### Worked example: onset of strong absorption and refractive index at 589 nm of crystals that contain lithium

The values in the table are not measured but calculated: onset of strong absorption and refractive index at 589 nm for 6 crystals that contain lithium, obtained with r2SCAN (shifted to the DD-RSH-CAM gap) in VASP.

```
crystal    structure  onset of absorption above 10 per μm (eV)  refractive index at 589 nm
Li8GeSnO8       Amm2                                      7.44                         1.6
LiO         P4_2/mnm                                      9.53                         1.4
Li2TaBiO6         R3                                      4.32                         2.2
Li3BiO4        I-43m                                      4.39                         1.9
Li3NbO4        I-43m                                      7.45                         1.9
Li3TaO4        I-43m                                      8.07                         1.8
```

The highest onset of strong absorption in the table is that of LiO, at 9.53 eV. At the other end stands Li2TaBiO6, with 4.32 eV. If we order the crystals by refractive index at 589 nm, the onset of strong absorption mostly falls along the list. Check Li3NbO4 and Li8GeSnO8 for yourself. Li3NbO4 has the higher refractive index at 589 nm (1.9, against 1.6 for Li8GeSnO8), yet its onset of strong absorption (7.45 eV) is higher than that of Li8GeSnO8 (7.44 eV).